Listed below are 8 bromine-doped crystals. For each, the gap between filled and empty levels and maximum atomic spin moment were obtained by calculation with PBEsol in the unnamed code.

```
crystal	crystal structure	defect	gap between filled and empty levels (eV)	max. spin moment of an atom (μB)
SiO2	I-42d	Br-doped, cell of 24 atoms	0.62	0.082
CdCu2SiTe4	I-42m	Br-doped, cell of 32 atoms	0.00	0.238
Sr2CrClO4	Pbcm	Br-doped, cell of 32 atoms	0.00	0.700
GeNi2O4	spinel	Br-doped, cell of 28 atoms	0.00	1.545
HfO2	P2_1/c	Br-doped, cell of 24 atoms	0.00	0.159
Cu2AgPS4	Pmn2_1	Br-doped, cell of 32 atoms	0.00	0.159
NaCrS2	R-3m	Br-doped, cell of 28 atoms	0.00	2.816
GeO2	P4_12_12	Br-doped, cell of 24 atoms	0.28	0.148
```

Crystals with a larger maximum atomic spin moment tend to have a smaller gap between filled and empty levels. With respect to the maximum atomic spin moment, the extremes are Br-doped NaCrS2 at 2.816 μB and Br-doped SiO2 at 0.082 μB.